Here you will find 11 bismuth-doped crystals that contain nitrogen together with their maximum atomic spin moment and gap between filled and empty levels. Every value comes from a PBE calculation run in VASP 6.6.1.

| crystal | crystal structure | defect | max. spin moment of an atom (μB) | gap between filled and empty levels (eV) |
|---|---|---|---|---|
| MnSiN2 | Pna2_1 | Bi-doped, cell of 32 atoms | 4.038 | 0.23 |
| Si2N2O | Cmc2_1 | Bi-doped, cell of 30 atoms | 0.238 | 0.29 |
| Si3N4 | P31c | Bi-doped, cell of 28 atoms | 0.226 | 0.26 |
| Mg2SiGeN4 | Pc | Bi-doped, cell of 32 atoms | 0.208 | 0.13 |
| Si3Ge3N8 | Pm | Bi-doped, cell of 28 atoms | 0.191 | 0.03 |
| Mg2SiSnN4 | C2 | Bi-doped, cell of 32 atoms | 0.188 | 0.00 |
| HfSi5N8 | Pm | Bi-doped, cell of 42 atoms | 0.187 | 0.19 |
| ZnSiN2 | Pna2_1 | Bi-doped, cell of 32 atoms | 0.182 | 0.00 |
| Si5GeN8 | Pm | Bi-doped, cell of 42 atoms | 0.175 | 0.16 |
| Si2GeN4 | Cc | Bi-doped, cell of 28 atoms | 0.173 | 0.00 |
| Ge2SiN4 | I-42d | Bi-doped, cell of 28 atoms | 0.136 | 0.00 |

Looking at gap between filled and empty levels and maximum atomic spin moment side by side, most crystals with a larger gap between filled and empty levels also show a larger maximum atomic spin moment. One exception is Bi-doped Si5GeN8. Its gap between filled and empty levels is larger than that of Bi-doped Mg2SiSnN4 (0.16 eV against 0.00 eV), yet its maximum atomic spin moment is smaller (0.175 μB against 0.188 μB). The same happens with Bi-doped HfSi5N8 and Bi-doped Mg2SiGeN4. Although Bi-doped HfSi5N8 has a larger gap between filled and empty levels than Bi-doped Mg2SiGeN4 (0.19 eV versus 0.13 eV), its maximum atomic spin moment of 0.187 μB is smaller than that of Bi-doped Mg2SiGeN4, which is 0.208 μB.